The table below lists the density and mean nearest-neighbour distance of 12 elemental crystals, as calculated with r2SCAN+D3(BJ) in GPAW.

```
crystal  structure  density (g/cm³)  mean nearest-neighbour distance (Å)
O           P3_221            2.258                                1.421
P         P4_2/mnm            2.812                                2.061
S              R-3            2.330                                2.069
Se          C222_1            4.516                                2.264
As        P4_2/mnm            5.525                                2.275
Cu             fcc            9.336                                2.519
Se            C2/m            5.881                                2.636
I             Cmce            5.047                                2.790
Al             fcc            2.861                                2.808
Au             bcc           18.637                                2.836
Au             fcc           18.685                                2.914
I             Fmmm            5.023                                3.213
```

A tendency is apparent: where the mean nearest-neighbour distance is larger, the density is usually higher as well. The tendency is not followed by Al and As. Here Al has the larger mean nearest-neighbour distance, 2.808 Å compared with 2.275 Å, while its density of 2.861 g/cm³ is lower than the value of 5.525 g/cm³ for As. I (Cmce) and Au (bcc) have almost equal mean nearest-neighbour distances, 2.790 Å and 2.836 Å. Their densities, however, are clearly different: 5.047 g/cm³ and 18.637 g/cm³.